Computed band gap, effective hole mass and effective electron mass of single layers

Below you will find band gap, effective hole mass and effective electron mass of 10 single layers. The numbers come from rev-vdW-DF2 calculations run in VASP.

| crystal | band gap (eV) | hole mass (mₑ) | electron mass (mₑ) |
|---|---|---|---|
| MgSnO2 | 1.91 | 1.613 | 0.7 |
| HfSe2 | 0.55 | 0.174 | 0.3 |
| MoBr2O2 | 1.08 | 1.140 | 0.7 |
| SnPbO2 | 2.42 | 5.880 | 0.5 |
| Cr3InCl4O4 | 0.97 | 0.835 | 1.0 |
| CrSiTe3 | 0.42 | 0.268 | 0.6 |
| ZrPtSe2S2 | 0.59 | 0.700 | 0.4 |
| Ge5Sn3Se5S3 | 0.82 | 0.272 | 0.2 |
| MgZnI4 | 2.00 | 0.513 | 0.4 |
| Ni2BrCl3 | 0.74 | 0.828 | 1.8 |

In most cases a larger band gap goes along with a larger effective hole mass. The trend breaks for MgZnI4 and Cr3InCl4O4. With 2.00 eV against 0.97 eV, the band gap of MgZnI4 is larger, while its effective hole mass of 0.513 mₑ is smaller than the 0.835 mₑ of Cr3InCl4O4. Crystals that contain tin (3 of them) average 1.72 eV in band gap, compared with 0.91 eV for the remainder. SnPbO2 comes out on top for band gap with 2.42 eV, while CrSiTe3 sits at the bottom with 0.42 eV.